## Computed minimum direct gaps for crystals of space group P2_1/m that contain oxygen

Here we summarize mBJ calculations in VASP 6.6.1 of the minimum direct gaps for 6 crystals of space group P2_1/m that contain oxygen. Structure relaxation had been done separately, with rev-vdW-DF2. Only the mean atomic mass is not a calculated result. It is obtained from the chemical formula.

<table>
<tr><th>crystal</th><th>mean atomic mass (u)</th><th>minimum direct gap (eV)</th></tr>
<tr><td>Ge3SO6</td><td>34.6</td><td>4.2</td></tr>
<tr><td>MoO3</td><td>36.0</td><td>3.3</td></tr>
<tr><td>MgSnO2</td><td>43.8</td><td>3.1</td></tr>
<tr><td>Sn3SO6</td><td>48.4</td><td>2.8</td></tr>
<tr><td>ZnSnO2</td><td>54.0</td><td>2.2</td></tr>
<tr><td>GeSnO2</td><td>55.8</td><td>2.6</td></tr>
</table>

The minimum direct gap spans from 2.2 eV for ZnSnO2 to 4.2 eV for Ge3SO6. On the whole, a larger minimum direct gap goes with a lower mean atomic mass, but not in every case. The trend does not hold for GeSnO2 and ZnSnO2. With 2.6 eV against 2.2 eV, GeSnO2 has the larger minimum direct gap, and still its mean atomic mass, at 55.8 u, is higher than that of ZnSnO2, at 54.0 u.